Calculated band gaps for crystals that contain phosphorus

For 8 crystals that contain phosphorus we calculated the band gaps with LDA in Quantum ESPRESSO, and the table collects the results. These calculations use structures that were relaxed with a different method, r2SCAN+D3(BJ). The mean atomic mass is not a calculated result. It follows directly from the formula.

\begin{tabular}{lrrr}
\hline
crystal & structure & mean atomic mass (u) & band gap (eV) \\
\hline
PH2SeC8F3 & P-1 & 18 & 1.322 \\
AsPO4 & Pnma & 28 & 4.786 \\
PBr3 & P6\_3 & 68 & 2.857 \\
PI3 & R-3 & 103 & 1.862 \\
Al2PN & P3m1 & 25 & 0.000 \\
MoPI & P6\_3mc & 85 & 0.000 \\
PHF2 & P2\_12\_12\_1 & 17 & 2.866 \\
Na5PF2 & P4/mmm & 23 & 0.000 \\
\hline
\end{tabular}

Take PBr3 and PHF2, with band gap values of 2.857 eV and 2.866 eV. Those are nearly the same, but the mean atomic mass comes out as 68 u for PBr3 and 17 u for PHF2. Sorting by band gap tells you little about the mean atomic mass. The two don't follow each other in any obvious way in this set.